For 10 crystals that contain germanium, the volume per atom, density and formation energy were calculated with MACE-MPA-0+D3(BJ) using MACE 0.3.16, and the results are collected in the table below. Unlike the other columns, the mean atomic mass is taken from the formula rather than from the calculations.

```
crystal      structure  mean atomic mass (u)  volume per atom (Å³)  density (g/cm³)  formation energy (eV/atom)
Hf2TiGeO8           P1                  50.5                  10.7            7.814                      -3.147
Si5GeN8           R-3m                  23.2                   8.6            4.498                      -0.994
Si2GeN4         P2_1/m                  26.4                  11.1            3.962                      -0.924
HfSiGe2O8         Cmmm                  40.0                   9.8            6.799                      -2.532
HfSi2GeO8        I-4m2                  36.3                  10.1            5.962                      -2.731
Be2SiGeAsP3         P1                  35.8                  17.2            3.468                      -0.289
Mg2GeSnO6           R3                  33.6                  10.5            5.326                      -2.320
Si3Ge3N8           P-6                  29.6                  11.4            4.318                      -0.743
TiGeO4            P312                  30.7                  20.5            2.494                      -2.409
BaGeO3             R32                  51.6                  14.6            5.854                      -2.061
```

As a rule, though not without exceptions, the crystals with a higher density are those with a lower formation energy. An exception is Si5GeN8 compared with TiGeO4: although the density of Si5GeN8 is higher (4.498 g/cm³ against 2.494 g/cm³), its formation energy is higher (-0.994 eV/atom against -2.409 eV/atom). The 6 crystals that contain oxygen have a mean formation energy of -2.533 eV/atom, against -0.738 eV/atom for the rest.